Computed lattice parameter c and Fermi velocity of crystals of the NiAs type

Below you will find lattice parameter c and Fermi velocity of 7 crystals of the NiAs type. The numbers come from LDA calculations run in the unnamed plane-wave code. The average atomic mass needs no calculation of this kind, since the formula fixes it.

| crystal | c (Å) | mean Fermi velocity (×10⁵ m/s) | mean atomic mass (u) |
|---|---|---|---|
| NbTe | 7.367 | 4.58 | 110 |
| SiGe | 5.861 | 11.93 | 50 |
| NbS | 6.557 | 5.49 | 62 |
| CoGe | 5.007 | 5.21 | 66 |
| TaC | 5.489 | 4.68 | 96 |
| BaGe | 9.594 | 4.29 | 105 |
| NbSe | 6.940 | 5.04 | 86 |

SiGe comes out on top for Fermi velocity with 11.93 ×10⁵ m/s, while BaGe sits at the bottom with 4.29 ×10⁵ m/s. Sorting by Fermi velocity mostly sorts by mean atomic mass in reverse: crystals with a higher Fermi velocity generally show a lower mean atomic mass. NbTe goes against this: its Fermi velocity is higher than that of BaGe (4.58 ×10⁵ m/s against 4.29 ×10⁵ m/s), yet its mean atomic mass is higher (110 u against 105 u). Going down the group in the series NbS 5.49 ×10⁵ m/s, NbSe 5.04 ×10⁵ m/s, NbTe 4.58 ×10⁵ m/s, the Fermi velocity falls at every step.